Maximum atomic spin moment and gap between filled and empty levels of point defects in crystals that contain iodine

We calculated the maximum atomic spin moment and gap between filled and empty levels of 11 point defects in crystals that contain iodine with PBE, using Quantum ESPRESSO 7.5, and collected the results in the table below.

```
crystal     crystal structure                                                                defect  max. spin moment of an atom (μB)  gap between filled and empty levels (eV)
LiIO3                    P6_3                                            Ti-doped, cell of 30 atoms                             0.242                                     0.104
Li4IN                    R-3m                                                              6.25% Ni                             0.695                                     0.000
KTlI2                  P4/mmm                                     Cu interstitial, cell of 33 atoms                             0.124                                     0.216
Y3C2I                   P-3m1                             Y vacancy (6-fold site), cell of 23 atoms                             0.306                                     0.000
BaLi4Se2I2             P4/mmm                                            Bi-doped, cell of 36 atoms                             0.237                                     0.380
SrI2                     Pnma                             I vacancy (3-fold site), cell of 23 atoms                             0.054                                     0.304
Cs2MnNiI6               P-3m1                                           I vacancy, cell of 29 atoms                             4.323                                     0.000
CsI                 CsCl type                                           I vacancy, cell of 31 atoms                             0.016                                     0.019
Na3ICl2                 P-3m1  Se-doped, +2.4% biaxial strain in the (0001) plane, cell of 24 atoms                             0.590                                     0.000
LiPbIO                   C2/m                                      I interstitial, cell of 25 atoms                             0.236                                     0.276
MgI2                        –                                     Te-doped, sheet, cell of 36 atoms                             0.358                                     0.000
```

On the whole, the gap between filled and empty levels drops as the maximum atomic spin moment rises, though not in every case. Bi-doped BaLi4Se2I2 and the I vacancy in CsI are an exception. Bi-doped BaLi4Se2I2 has a larger maximum atomic spin moment than the I vacancy in CsI (0.237 μB and 0.016 μB), but a larger gap between filled and empty levels (0.380 eV and 0.019 eV).